On the surface energy, electron affinity and band gap of films with (100) faces

The following table holds calculated surface energy, electron affinity and band gap for 9 films with (100) faces. The calculations used PBEsol and were run in Quantum ESPRESSO.

\begin{tabular}{lrrrrr}
\hline
crystal & crystal structure & film & surface energy (J/m²) & electron affinity (eV) & band gap (eV) \\
\hline
ZnGeN2(100) & Pna2\_1 & 5.4 Å & 1.6 & 4.12 & 1.6 \\
ZrTiSi2Ge2(100) & C2 & 4.4 Å & 1.5 & 4.28 & 0.0 \\
HfSiO4(100) & P4/nbm & 10.1 Å & 0.9 & 3.47 & 4.0 \\
Mg2Ge3O8(100) & C2/m & 4.9 Å & 0.9 & 2.01 & 3.2 \\
Pb4TeSeS2(100) & C2/m & 14.0 Å & 0.5 & 4.29 & 1.1 \\
Pb2TeSe(100) & C2/m & 14.5 Å & 0.4 & 3.63 & 0.5 \\
ZnCd2SeS2(100) & I-4m2 & 4.1 Å & 0.3 & 3.69 & 1.9 \\
K5Br2Cl3(100) & Immm & 4.5 Å & 0.2 & 1.51 & 4.4 \\
Cu2AgCl3(100) & I-4m2 & 7.5 Å & 0.0 & 4.34 & 0.9 \\
\hline
\end{tabular}

No crystal here exceeds Cu2AgCl3(100) in electron affinity, and none falls below K5Br2Cl3(100). Crystals with a larger electron affinity tend to have a smaller band gap, though not without exception. ZnGeN2(100) and Pb2TeSe(100) go against this tendency: ZnGeN2(100) has the larger electron affinity of the two (4.12 eV against 3.63 eV), yet its band gap, 1.6 eV, is larger than that of Pb2TeSe(100), 0.5 eV.